**Results for crystals that contain tin: mean nearest-neighbour distance and effective electron mass**

Here are the mean nearest-neighbour distance and effective electron mass of 11 crystals that contain tin. None of these values is taken from experiment: each comes from my own PBEsol calculation in VASP.

```
crystal     structure  mean nearest-neighbour distance (Å)  electron mass (mₑ)
Si3GeSn2N8         Pm                               1.7906                0.33
SiGeSnN4           Pm                               1.8149                0.28
Si7SnC8            Cm                               1.8934                0.29
In2GeSnO6          R3                               2.0044                0.55
MgSn3O4          Amm2                               2.0958                0.25
Mg4ZnSnO6        P2/m                               2.1239                0.53
BaZrHfSnO6       Fmm2                               2.1523                0.79
Mg2CdSnO4        I4mm                               2.1750                0.28
SrCaHfSnO6      F-43m                               2.1968                0.35
Sn4S7O            R3m                               2.4272                0.43
HfSnS4           Imma                               2.5400                0.27
```

Sorting the crystals by effective electron mass does not bring their mean nearest-neighbour distance into any recognisable order. The 7 crystals that contain oxygen have a mean effective electron mass of 0.45 mₑ. For the others the mean is 0.29 mₑ.